The values in this table are calculated volume per atom and formation energy for 9 crystals that contain germanium, obtained with PBEsol as implemented in VASP 6.6.1. No calculation is needed for the mean atomic mass, which follows from the formula.

| crystal | mean atomic mass (u) | volume per atom (Å³) | formation energy (eV/atom) |
|---|---|---|---|
| InAg9AuGe (Pm) | 112.9 | 17.079 | -0.0078 |
| Ge8Te7S (Pmmm) | 94.1 | 24.926 | -0.0869 |
| Si6GeSn5 (P31m) | 69.6 | 25.854 | 0.1379 |
| TiNiGe (Pnma) | 59.7 | 13.507 | -0.7490 |
| Ti4SiGe3 (Pmm2) | 54.7 | 17.141 | -0.4492 |
| LaTaSiGeO8 (I-4m2) | 45.7 | 12.235 | -2.6581 |
| Ni2Si3Ge (Pn-3m) | 45.7 | 13.620 | -0.3677 |
| ScNbGe2O8 (I-4) | 34.3 | 9.963 | -2.4504 |
| Si7GeC8 (P3m1) | 22.8 | 10.537 | -0.1875 |

At 25.854 Å³, the volume per atom of Si6GeSn5 is the largest in the table. The smallest is that of ScNbGe2O8, at 9.963 Å³. The volume per atom and the mean atomic mass tend to rise together: a larger volume per atom usually goes with a higher mean atomic mass. Si6GeSn5 and InAg9AuGe go against this tendency. The volume per atom of Si6GeSn5 is larger (25.854 Å³ against 17.079 Å³), yet its mean atomic mass is lower: 69.6 u against 112.9 u. InAg9AuGe and Ti4SiGe3 have nearly the same volume per atom, 17.079 Å³ and 17.141 Å³, but clearly different mean atomic masses, 112.9 u and 54.7 u.